The table lists the volume per atom and density of 9 crystals with the rock-salt structure, calculated with SevenNet-l3i5 in SevenNet. Mean atomic masses are taken from the formulas, not from the calculations.

```
crystal  volume per atom (Å³)  mean atomic mass (u)  density (g/cm³)
GdBi                   32.885                   183            9.246
BiTe                   34.470                   168            8.107
PbSe                   30.083                   143            7.898
LaO                    17.223                    77            7.468
ZnSe                   19.412                    72            6.174
GeTe                   27.160                   100            6.121
LiI                    27.283                    67            4.073
RbF                    23.697                    52            3.660
MgS                    17.862                    28            2.620
```

Where the mean atomic mass is higher, the volume per atom is mostly larger too. The trend does not hold for LaO against RbF. Although LaO has a higher mean atomic mass, 77 u compared with 52 u, its volume per atom of 17.223 Å³ is smaller than the 23.697 Å³ of RbF. At the two ends of the range in volume per atom stand BiTe, with 34.470 Å³, and LaO, with 17.223 Å³.